The 10 crystals of space group C2 in the table come with their band gaps. These are PBEsol+D3(BJ) results from GPAW. The geometries come from an earlier relaxation with PBE. The column for mean atomic mass comes from the formula alone.

| crystal | band gap (eV) | mean atomic mass (u) |
|---|---|---|
| Ga4In4Sb3As3P2 | 0.00 | 86.9 |
| Ga2In2SbAs2P | 0.00 | 84.0 |
| GaInAs2 | 0.00 | 83.6 |
| Ga2Ag2TeS3 | 0.60 | 72.4 |
| Ga2Ag2SeS3 | 0.63 | 66.3 |
| Mg2Cd2P2BrCl | 1.62 | 56.3 |
| Ga4As3F3 | 0.00 | 56.1 |
| Au2AsPO8 | 1.64 | 52.3 |
| Ga4P3F3 | 0.70 | 42.9 |
| Ga4N3F3 | 1.06 | 37.8 |

In the series Ga4N3F3 1.06 eV, Ga4P3F3 0.70 eV, Ga4As3F3 0.00 eV, each heavier element gives a smaller value of band gap. In this table, the band gap tends to drop as the mean atomic mass rises. Ga2Ag2TeS3 and Ga4As3F3 go against this tendency. Ga2Ag2TeS3 has the higher mean atomic mass (72.4 u against 56.1 u), but its band gap is larger (0.60 eV against 0.00 eV). Mg2Cd2P2BrCl and Ga4As3F3 have nearly the same mean atomic mass, 56.3 u and 56.1 u. Their band gap differs clearly: 1.62 eV against 0.00 eV. Among the entries, 3 contain indium. Their band gap averages 0.00 eV, while the other crystals average 0.89 eV.